# Tantalum vacancies and their calculated defect formation energy and density of states near the Fermi level

We calculate the defect formation energy and density of states near the Fermi level of 10 tantalum vacancies with PBEsol, using Quantum ESPRESSO 7.5, and collect the values in the table below.

```
crystal     crystal structure                                      defect  defect formation energy (eV)  DOS within 0.4 eV of the Fermi level (states/eV per atom)
TaNbC2                  P-6m2                Ta vacancy, cell of 35 atoms                           4.5                                                        0.6
TaMoS4                      –         Ta vacancy, sheet, cell of 35 atoms                           7.4                                                        0.5
TaW2MoN4                 P3m1                Ta vacancy, cell of 31 atoms                           0.8                                                        0.5
TaNbC                    P3m1                Ta vacancy, cell of 26 atoms                           5.3                                                        0.5
ZrTa7C8                I4/mmm  Ta vacancy (site 2 of 3), cell of 31 atoms                           4.7                                                        0.3
ZrTa2C3                 P-3m1                Ta vacancy, cell of 23 atoms                           6.1                                                        0.3
Ta2NbN3                  Pmm2  Ta vacancy (site 3 of 3), cell of 23 atoms                           5.3                                                        0.3
TaNbN2                  P-3m1                Ta vacancy, cell of 31 atoms                           1.8                                                        0.2
ScTaB4                   Pmmm                Ta vacancy, cell of 23 atoms                           5.3                                                        0.2
Sr2CaTa3O9             P4/mmm  Ta vacancy (site 1 of 2), cell of 29 atoms                           1.3                                                        0.1
```

Across the table, the density of states near the Fermi level gives no clear indication of the defect formation energy. Of the crystals in the table, 3 contain nitrogen. Their mean defect formation energy is 2.6 eV, that of the others 4.9 eV.

All defects here carry no charge. Their energies assume exchange of atoms with the pure elements.